Using GPAW and LDA, we determined the Fermi velocity and density of states near the Fermi level of 13 crystals that contain nitrogen. The table summarizes these results. The crystal structures had been relaxed with PBEsol before these calculations. The mean atomic mass was not a result of the calculations but followed from the chemical formula.

| crystal | structure | mean atomic mass (u) | mean Fermi velocity (×10⁵ m/s) | DOS within 0.2 eV of the Fermi level (states/eV per atom) |
|---|---|---|---|---|
| Nb2CN | P4/mmm | 53 | 8.315 | 0.42 |
| ZrNbN2 | P4/mmm | 53 | 8.227 | 0.44 |
| MoN | NiAs type | 55 | 6.914 | 0.47 |
| AlGaAsN | R3m | 46 | 5.137 | 0.16 |
| HfMoN2 | P-6m2 | 76 | 5.030 | 0.42 |
| Ca2N | R-3m | 31 | 4.518 | 0.30 |
| TiVCN | R3m | 31 | 4.337 | 0.41 |
| VWN2 | P4/mmm | 66 | 4.218 | 0.80 |
| Mn3N | P-6m2 | 45 | 3.431 | 0.66 |
| HfTiN2 | P-6m2 | 64 | 2.493 | 0.85 |
| Fe2N | P-3m1 | 42 | 2.359 | 1.14 |
| V3N | P-6m2 | 42 | 2.307 | 1.08 |
| Fe3N | P-6m2 | 45 | 2.036 | 1.34 |

Across the table, the Fermi velocity mostly decreased where the density of states near the Fermi level increased. One deviation concerned ZrNbN2 and Ca2N. Although ZrNbN2 had the higher density of states near the Fermi level, with 0.44 states/eV per atom against 0.30 states/eV per atom, its Fermi velocity (8.227 ×10⁵ m/s) was higher than that of Ca2N (4.518 ×10⁵ m/s).